**Calculated minimum direct gap, electron affinity and mean nearest-neighbour distance of films with (100) faces**

Listed below are the minimum direct gap, electron affinity and mean nearest-neighbour distance of 8 films with (100) faces. All values were calculated with PBE in Quantum ESPRESSO.

| crystal | crystal structure | film | minimum direct gap (eV) | electron affinity (eV) | mean nearest-neighbour distance (Å) |
|---|---|---|---|---|---|
| InAlN2(100) | Pna2_1 | 14.4 Å | 1.1 | 4.32 | 1.9328 |
| YClO(100) | P4/nmm | 9.8 Å | 4.6 | 1.75 | 2.4390 |
| Mg3Zn2O5(100) | C2/m | 8.7 Å | 0.2 | 4.01 | 1.9976 |
| AlInO3(100) | C2/m | 6.4 Å | 2.6 | 4.21 | 1.8684 |
| SnPb4SeS4(100) | I4mm | 4.3 Å | 1.7 | 3.19 | 2.7419 |
| MgCd4Te5(100) | Imm2 | 9.3 Å | 1.6 | 3.85 | 2.8050 |
| LaAlO3(100) | I4/mcm | 5.4 Å | 3.6 | 2.09 | 1.9609 |
| AlIn2Cu3O6(100) | C2/m | 7.1 Å | 0.2 | 5.42 | 1.8666 |

Of all entries, MgCd4Te5(100) has the largest mean nearest-neighbour distance and AlIn2Cu3O6(100) the smallest mean nearest-neighbour distance, with 2.8050 Å and 1.8666 Å. A larger mean nearest-neighbour distance mostly goes with a smaller electron affinity. Against this tendency, MgCd4Te5(100) has a larger mean nearest-neighbour distance than YClO(100) (2.8050 Å and 2.4390 Å) and still a larger electron affinity (3.85 eV and 1.75 eV). Mg3Zn2O5(100) and LaAlO3(100) have nearly the same mean nearest-neighbour distance (1.9976 Å and 1.9609 Å) but clearly different values of electron affinity (4.01 eV and 2.09 eV).